Below you'll find minimum direct gaps for 20 crystals of space group P3m1. These are calculated values (PBE, run in GPAW). The mean atomic mass doesn't come out of the calculations at all. It is fixed by the formula.

```
crystal      minimum direct gap (eV)  mean atomic mass (u)
LaAgSO                           0.1                    74
Zn3Hg3Pb2S8                      0.2                    92
NaPTeSe                          0.2                    65
Zn3TeS2                          0.3                    65
Zn4TeSe2S                        0.3                    72
GaB5PN5                          0.4                    19
MgZn4CdO6                        0.4                    41
MgZn2Sn3O6                       0.8                    51
Mg3Cd3Te5Se                      1.2                    94
Mg3TeS2                          1.2                    44
Na2AuBr2Cl                       1.2                    73
SiSnP2                           1.3                    52
CdSnSe2                          1.4                    97
Tl9Sb2AsS9                       1.5                   116
Mg4TeSe3                         1.7                    58
Mg2PBr                           1.9                    40
Mg5PbSe6                         1.9                    67
Mg6Te5Se                         2.0                    72
HfTiSn2O8                        3.7                    49
CsTlSnF6                         5.0                    63
```

As far as this table goes, the mean atomic mass doesn't follow the minimum direct gap in any consistent way. Of all the crystals listed, CsTlSnF6 has the largest minimum direct gap and LaAgSO the smallest minimum direct gap: 5.0 eV and 0.1 eV, respectively. The 5 crystals that contain tin have a mean minimum direct gap of 2.4 eV. The rest come to 1.0 eV.

Keep in mind that calculations like these don't tell you whether all of these crystals can actually be made. Some of them exist only on paper.